# Mean nearest-neighbour distance and maximum zone-centre phonon frequency without LO shift for a set of crystals of space group Cmmm

Calculated mean nearest-neighbour distance and maximum zone-centre phonon frequency without LO shift are tabulated for 16 crystals of space group Cmmm. Calculations were done with MACE-MPA-0 in MACE 0.3.16.

| crystal | mean nearest-neighbour distance (Å) | max. phonon at Γ, no LO shift (cm⁻¹) |
|---|---|---|
| CeNi4Ge | 2.5021 | 298 |
| CaPt3O6 | 2.0547 | 578 |
| HfFeH2 | 1.9324 | 1462 |
| Pd2Ru3Si3Ge2 | 2.5749 | 270 |
| Mg5ZnSe6 | 2.7329 | 208 |
| BaSr2Ti3O9 | 2.1395 | 763 |
| TaW5 | 2.7480 | 199 |
| Ba3ZrSn2O9 | 2.2609 | 685 |
| TaNb3Se8 | 2.5544 | 226 |
| La2TaAlO7 | 2.1250 | 785 |
| HfTaCo4Ge4 | 2.4109 | 341 |
| La2ScAl3O9 | 2.0132 | 775 |
| ScAsO4 | 1.8950 | 747 |
| NbCrS2O2 | 2.1617 | 698 |
| Re2SO9 | 1.7934 | 693 |
| WMo | 2.7337 | 229 |

- A higher maximum zone-centre phonon frequency without LO shift mostly goes with a smaller mean nearest-neighbour distance here.
- Compare La2TaAlO7 (maximum zone-centre phonon frequency without LO shift 785 cm⁻¹, mean nearest-neighbour distance 2.1250 Å) with Re2SO9 (maximum zone-centre phonon frequency without LO shift 693 cm⁻¹, mean nearest-neighbour distance 1.7934 Å). La2TaAlO7 has the higher maximum zone-centre phonon frequency without LO shift, yet the larger mean nearest-neighbour distance.
- The highest maximum zone-centre phonon frequency without LO shift is found for HfFeH2 (1462 cm⁻¹), the lowest for TaW5 (199 cm⁻¹).